# Minimum direct gaps for a set of crystals of four elements

This table summarises the minimum direct gaps of 8 crystals of four elements. The values are not measured but were calculated with PBE0@PBE in GPAW. The structures used here are those obtained from a previous relaxation with PBE. Of the quantities listed, only the mean atomic mass is independent of the calculations, since it is fixed by the formula.

```
crystal,minimum direct gap (eV),mean atomic mass (u)
Cs4HBr2F (Cmmm),5.1,89
NaAgIBr (R3m),3.8,84
NaLaHf2S6 (Amm2),3.0,71
NaLaHf2O6 (P4/mmm),6.3,61
LaYTa2O8 (C2),6.8,60
NaSr3BiO6 (R-3c),4.2,54
CaLiGaF6 (P-31c),9.5,26
NaHClF (R3m),6.9,20
```

The minimum direct gap is largest for CaLiGaF6, at 9.5 eV, and smallest for NaLaHf2S6, at 3.0 eV. As a rule, though with some exceptions, the crystals with a larger minimum direct gap are those with a lower mean atomic mass.

Cs4HBr2F departs from this trend. Its minimum direct gap is larger than that of NaLaHf2S6 (5.1 eV against 3.0 eV), yet its mean atomic mass is higher (89 u against 71 u). Although the minimum direct gap of LaYTa2O8 (6.8 eV) is close to that of NaHClF (6.9 eV), their mean atomic mass differs markedly: 60 u against 20 u. Separating out the 3 crystals that contain fluorine gives a mean minimum direct gap of 7.2 eV for this group and 4.8 eV for the others.